## Table of calculated elastic constant C33, elastic constant C13 and elastic constant C12: crystals that contain oxygen

This memo collects calculated elastic constant C33, elastic constant C13 and elastic constant C12 for 19 crystals that contain oxygen. The calculations were run with SevenNet-l3i5+D3(BJ) in SevenNet 0.13.0.

| crystal | C33 (GPa) | C13 (GPa) | C12 (GPa) |
|---|---|---|---|
| Na2InH4IO4 (P4/nmm) | 46.28 | 28.90 | 27 |
| TiSnO3 (P4mm) | 65.23 | 43.26 | 71 |
| AlNO4 (I-4) | 68.26 | 44.13 | 10 |
| KCdHCO3 (P-6m2) | 102.84 | 28.38 | 61 |
| Y3SbO6 (R3) | 103.79 | 62.70 | 110 |
| Mg2SiCO6 (R32) | 126.05 | 24.38 | 42 |
| LaScTa2O8 (I-4) | 180.30 | 84.97 | 181 |
| Ga3SbO6 (R3) | 221.93 | 92.40 | 143 |
| Mg2HfTiO6 (R3) | 228.03 | 85.79 | 139 |
| MgTi2NiO6 (R3) | 239.23 | 106.13 | 155 |
| ZnAlTlO4 (R3m) | 244.96 | 116.90 | 121 |
| TaAlPb2O6 (P4/mmm) | 278.84 | 115.81 | 106 |
| AlInO3 (R32) | 282.65 | 118.52 | 172 |
| BaCaSn2O6 (P4/mmm) | 287.55 | 76.49 | 87 |
| Mg4ZnO5 (R-3m) | 295.92 | 81.28 | 89 |
| NaYSn2O6 (P4/mmm) | 314.05 | 93.09 | 74 |
| Ca2TiSiO6 (P4/mmm) | 322.14 | 152.62 | 101 |
| LaLuAl2O6 (P4/mmm) | 334.98 | 138.36 | 157 |
| RbNaTa2O6 (P4/mmm) | 432.64 | 73.29 | 80 |

The elastic constant C13 and the elastic constant C12 mostly move in the same direction. A crystal with a higher elastic constant C13 usually also has a higher elastic constant C12. Compare Ca2TiSiO6 and LaScTa2O8: the elastic constant C13 is higher for Ca2TiSiO6 (152.62 GPa as opposed to 84.97 GPa), yet the elastic constant C12 of Ca2TiSiO6 is lower, at 101 GPa against 181 GPa.

The 3 crystals that contain sodium have a mean elastic constant C12 of 60 GPa. For the others, the mean is 109 GPa. The elastic constant C13 of Ga3SbO6 (92.40 GPa) is close to that of NaYSn2O6 (93.09 GPa), but the elastic constant C12 is clearly different, at 143 GPa against 74 GPa. The elastic constant C12 ranges from 10 GPa for AlNO4 to 181 GPa for LaScTa2O8.